I calculated the net spin moment per atom and degree of spin polarisation near the Fermi level of 17 crystals that contain aluminium with PBEsol, running VASP, and set out the values in the table below. The column of mean atomic masses stands apart from the others: its values follow from the composition alone.

| crystal | structure | net moment per atom (μB) | degree of spin polarisation (%) | mean atomic mass (u) |
|---|---|---|---|---|
| TiTaAl3Co3 | P-4m2 | 0.04 | 0.90 | 60.8 |
| Y2TiAlO6 | Fm-3m | 0.04 | 35.35 | 34.9 |
| Al2CoNi3 | P4mm | 0.10 | 34.77 | 48.2 |
| ScTiAl2O6 | P-3m1 | 0.10 | 99.67 | 24.3 |
| AlCo | Cm | 0.11 | 22.39 | 43.0 |
| TiAlIn2SbAs3 | Cm | 0.12 | 82.39 | 81.4 |
| Cr2AlAs | P2_1 | 0.23 | 16.22 | 51.5 |
| Al2FeRuO6 | C2/m | 0.23 | 21.99 | 30.7 |
| AlCoCu2 | R3m | 0.24 | 44.36 | 53.3 |
| Ce2AlBiO6 | P4/mmm | 0.24 | 95.97 | 61.2 |
| AlCo | P6/mmm | 0.30 | 63.03 | 43.0 |
| Al2Co3Ag3 | Fmmm | 0.32 | 71.49 | 69.3 |
| LaMnAl2 | P4/mmm | 0.33 | 17.95 | 62.0 |
| AlCo3Cu4 | P3m1 | 0.60 | 47.00 | 57.2 |
| MnAlPb | P4/nmm | 0.75 | 15.50 | 96.4 |
| MnAlPd2 | Heusler | 1.01 | 19.70 | 73.7 |
| Mn3AlPt4 | Im-3m | 1.62 | 34.68 | 121.5 |

If I take only the 4 crystals that contain manganese, the mean net spin moment per atom comes to 0.93 μB. The remaining crystals give a mean of 0.21 μB. Looking down the table, I see that the crystals with a higher mean atomic mass mostly show a larger net spin moment per atom too. A counterexample: TiTaAl3Co3 (mean atomic mass 60.8 u, net spin moment per atom 0.04 μB) and Al2FeRuO6 (mean atomic mass 30.7 u, net spin moment per atom 0.23 μB). The mean atomic mass of TiTaAl3Co3 is higher, yet its net spin moment per atom is smaller. TiAlIn2SbAs3 and AlCo3Cu4 also run against the tendency: the mean atomic mass is 81.4 u for TiAlIn2SbAs3 and 57.2 u for AlCo3Cu4, yet the net spin moment per atom is 0.12 μB for TiAlIn2SbAs3 and 0.60 μB for AlCo3Cu4, so the net spin moment per atom of TiAlIn2SbAs3 is smaller.